The table below lists the maximum gap near the Fermi level, defect formation energy and outward shift of the neighbours of 9 sulfur vacancies, as calculated with r2SCAN+D3(BJ) in the unnamed code.

```
crystal      crystal structure                                               defect  max. gap near the Fermi level (eV)  defect formation energy (eV)  mean outward shift of neighbours (Å)
GaInSeS                  P-6m2                          S vacancy, cell of 31 atoms                               0.569                          2.63                                −0.231
La3SO3                     R-3                          S vacancy, cell of 27 atoms                               2.632                          5.56                                −0.013
Hf2SnSe3S3                P3m1            S vacancy (site 2 of 3), cell of 62 atoms                               0.598                          2.28                                 0.079
WMo3S8                    Imm2            S vacancy (site 2 of 4), cell of 23 atoms                               0.248                          3.40                                −0.025
W2Mo2Se3S5                P3m1            S vacancy (site 4 of 5), cell of 35 atoms                               0.394                          3.66                                −0.047
WMoSe2S2                    Pm            S vacancy (site 2 of 4), cell of 23 atoms                               0.544                          3.64                                −0.048
GaIn3Se3S                 P3m1                          S vacancy, cell of 31 atoms                               0.615                          2.91                                −0.226
Al3Ga5Se4S4               P3m1            S vacancy (site 2 of 4), cell of 47 atoms                               0.874                          3.65                                −0.255
MgZnCd2S4                 P3m1  S vacancy (next to 1 Mg and 3 Zn), cell of 31 atoms                               1.640                          4.50                                −0.060
```

In this set of crystals, the maximum gap near the Fermi level shows no clear dependence on the outward shift of the neighbours. Taken together, the 3 crystals that contain gallium give a mean outward shift of the neighbours of −0.237 Å, the remaining ones a mean of −0.019 Å. Defect energies are for neutral defects, with atoms exchanged with the pure elements.